### Calculated change in volume per atom and maximum gap near the Fermi level for point defects in crystals that contain cadmium

Calculations with PBE in VASP 6.6.1 gave the change in volume per atom and maximum gap near the Fermi level for 9 point defects in crystals that contain cadmium, which are tabulated below.

| crystal | crystal structure | defect | change in volume (%) | max. gap near the Fermi level (eV) |
|---|---|---|---|---|
| ZnCdSn2O6 | R3 | Sb-doped, cell of 40 atoms | 1.1 | 0.91 |
| Zn2CdO3 | P3m1 | Li-doped, cell of 36 atoms | -0.4 | 0.24 |
| CdS | NiAs type | Se-doped, cell of 36 atoms | 0.7 | 0.48 |
| MgCdTe2 | R3m | V-doped, cell of 28 atoms | -1.0 | 0.68 |
| Y2CdP2Br2 | R3m | 25% Se | -2.8 | 0.31 |
| ZnAl4CdO8 | F-43m | 12.5% Ge | 2.7 | 2.13 |
| Zn2Cd2SeS3 | Pm | 25% In | 1.8 | 0.70 |
| Cd4Te3Se | P-43m | Sb-doped, cell of 32 atoms | -0.2 | 0.27 |
| ZnCdSe2 | P3m1 | Al-doped, cell of 32 atoms | 1.5 | 0.48 |

The data showed a general tendency for the change in volume per atom to be larger where the maximum gap near the Fermi level was larger. One deviation concerned V-doped MgCdTe2 and Sb-doped Cd4Te3Se. Although V-doped MgCdTe2 had the larger maximum gap near the Fermi level, with 0.68 eV against 0.27 eV, its change in volume per atom (-1.0 %) was smaller than that of Sb-doped Cd4Te3Se (-0.2 %). The largest maximum gap near the Fermi level in the table was found for ZnAl4CdO8 with 12.5% Ge, at 2.13 eV, and the smallest for Li-doped Zn2CdO3, at 0.24 eV. For the 3 crystals that contain oxygen, the mean maximum gap near the Fermi level came to 1.09 eV. For the remaining crystals it came to 0.49 eV.